Films with (010) faces and their ionisation energy, minimum direct gap and electron affinity

The table below lists ionisation energy, minimum direct gap and electron affinity for 9 films with (010) faces, all calculated at the PBE0@PBE level with GPAW 26.7.0. All structures come from an earlier relaxation with PBEsol.

```
crystal	crystal structure	film	ionisation energy (eV)	minimum direct gap (eV)	electron affinity (eV)
Al2In2As3P(010)	Cm	10.3 Å	5.91	2.505	3.78
AlGaIn2As3P(010)	Cm	8.2 Å	5.86	2.614	3.42
YIn2N3(010)	Immm	9.6 Å	4.99	1.964	3.02
Zn2SeS(010)	Cm	9.7 Å	6.99	4.068	2.92
Ta2O5(010)	Pmmn	6.5 Å	7.20	5.460	2.74
LiGaS2(010)	Pna2_1	3.9 Å	7.71	5.072	2.71
AlGaB2N4(010)	Cm	5.7 Å	6.63	4.474	2.15
InI(010)	Cmcm	6.2 Å	5.31	3.297	2.06
BaCl2(010)	Pnma	7.0 Å	8.46	7.288	1.17
```

With some exceptions, the crystals whose ionisation energy is higher also show a larger minimum direct gap. For Al2In2As3P(010) and InI(010), things go the other way: Al2In2As3P(010) leads in ionisation energy with 5.91 eV against 5.31 eV, but its minimum direct gap is smaller, at 2.505 eV compared with 3.297 eV. The 4 crystals that contain indium have a mean minimum direct gap of 2.595 eV, and the others one of 5.272 eV. Among these crystals, BaCl2(010) has the largest minimum direct gap (7.288 eV) and YIn2N3(010) the smallest (1.964 eV).